For 10 films with (100) faces, the table gives the mean nearest-neighbour distance, minimum direct gap and surface energy as calculated with PBEsol in Quantum ESPRESSO.

| crystal | crystal structure | film | mean nearest-neighbour distance (Å) | minimum direct gap (eV) | surface energy (J/m²) |
|---|---|---|---|---|---|
| GaIn4P5(100) | Imm2 | 8.2 Å | 2.45 | 1.2 | 0.7 |
| KLaC2O6(100) | Pmn2_1 | 5.1 Å | 1.51 | 3.7 | 0.7 |
| TiSiO4(100) | C2/m | 8.9 Å | 1.78 | 1.7 | 1.1 |
| MgZnCdO3(100) | Imm2 | 5.0 Å | 1.95 | 1.1 | 1.1 |
| ZrSiO4(100) | I-4m2 | 9.3 Å | 1.81 | 3.1 | 0.9 |
| Rb2S3(100) | Cmc2_1 | 14.7 Å | 2.55 | 1.3 | 0.2 |
| HfTiO4(100) | C2/m | 5.1 Å | 1.94 | 2.9 | 1.1 |
| MgHg2Te2S(100) | Imm2 | 4.5 Å | 2.59 | 1.0 | 0.2 |
| AlInAs2(100) | Pmn2_1 | 4.2 Å | 2.46 | 1.6 | 0.5 |
| Sr2ZrTiO6(100) | I4/m | 8.4 Å | 2.04 | 3.0 | 1.1 |

KLaC2O6(100) has the largest minimum direct gap in the table, 3.7 eV, and MgHg2Te2S(100) the smallest, 1.0 eV. On the whole, the mean nearest-neighbour distance is smaller where the minimum direct gap is larger. The tendency does not hold for AlInAs2(100) and MgZnCdO3(100): AlInAs2(100) has the larger minimum direct gap, 1.6 eV against 1.1 eV, but a larger mean nearest-neighbour distance, 2.46 Å against 1.95 Å. Another case to look at is Sr2ZrTiO6(100) compared with TiSiO4(100). Although Sr2ZrTiO6(100) has the larger minimum direct gap of the two, at 3.0 eV against 1.7 eV, its mean nearest-neighbour distance is larger: 2.04 Å for Sr2ZrTiO6(100), 1.78 Å for TiSiO4(100). Grouping the crystals helps here: the 6 that contain oxygen have a mean minimum direct gap of 2.6 eV, the rest a mean of 1.3 eV.